**Crystals of space group Cmmm: volume per atom and maximum zone-centre phonon frequency without LO shift**

Below are 6 crystals of space group Cmmm. For each one the table gives the volume per atom and maximum zone-centre phonon frequency without LO shift, as calculated with PBEsol in VASP.

```
crystal      volume per atom (Å³)  max. phonon at Γ, no LO shift (cm⁻¹)
SrZr2PbO6                   13.88                                756.53
Al3Ni2Ru                    12.26                                399.30
Al3Cu5                      12.42                                351.23
Al5Cu                       15.22                                329.35
MgAl3                       17.52                                327.87
Cs2Pb2I3Br3                 44.86                                131.22
```

On the whole, maximum zone-centre phonon frequency without LO shift and volume per atom pull in opposite directions here: where the maximum zone-centre phonon frequency without LO shift is higher, the volume per atom is usually smaller. Counterexample: SrZr2PbO6, maximum zone-centre phonon frequency without LO shift 756.53 cm⁻¹, volume per atom 13.88 Å³, against Al3Ni2Ru, maximum zone-centre phonon frequency without LO shift 399.30 cm⁻¹, volume per atom 12.26 Å³. The maximum zone-centre phonon frequency without LO shift is higher for SrZr2PbO6, the volume per atom larger. For volume per atom, the extremes are Cs2Pb2I3Br3 (44.86 Å³), with the largest value, and Al3Ni2Ru (12.26 Å³), with the smallest value.